Here we have 9 arsenic-doped crystals. For each one the table gives the substitution energy and change in volume per atom. These are calculated values, from r2SCAN+rVV10 runs in the unnamed plane-wave code.

| crystal | crystal structure | defect | substitution energy (eV) | change in volume (%) |
|---|---|---|---|---|
| W3MoTe4Se4 | Pm | As-doped, cell of 24 atoms | 0.6 | -3.891 |
| BaTiO3 | Amm2 | As-doped, cell of 40 atoms | 8.7 | 5.386 |
| GaN | zinc blende | As-doped, cell of 54 atoms | 3.6 | 2.943 |
| Ca2SnO4 | Pbam | As-doped, cell of 28 atoms | 6.7 | 6.303 |
| Sc2BiP | P6_3/mmc | As-doped, cell of 32 atoms | -1.2 | -1.351 |
| SnS2 | P6_3mc | As-doped, cell of 24 atoms | 1.9 | -1.130 |
| Al4C3 | R-3m | As-doped, cell of 63 atoms | 3.1 | 2.624 |
| InGe2SbTe5 | P3m1 | As-doped, cell of 36 atoms | 0.4 | -1.192 |
| NbW3Se8 | P-6m2 | As-doped, cell of 36 atoms | 1.6 | -0.372 |

The substitution energy and the change in volume per atom tend to rise together in this table. A crystal with a higher substitution energy will most often have a larger change in volume per atom. A few may break the pattern. The trend does not hold for every pair. Compare As-doped W3MoTe4Se4 with As-doped Sc2BiP. The substitution energy of As-doped W3MoTe4Se4 is 0.6 eV, that of As-doped Sc2BiP is -1.2 eV. But the change in volume per atom of As-doped W3MoTe4Se4 is smaller, at -3.891 % against -1.351 %. Start with the extremes. As-doped Ca2SnO4 has the largest change in volume per atom in the table, at 6.303 %. As-doped W3MoTe4Se4 has the smallest, at -3.891 %. These are neutral defects. Their energies are given for atoms exchanged with the pure elements.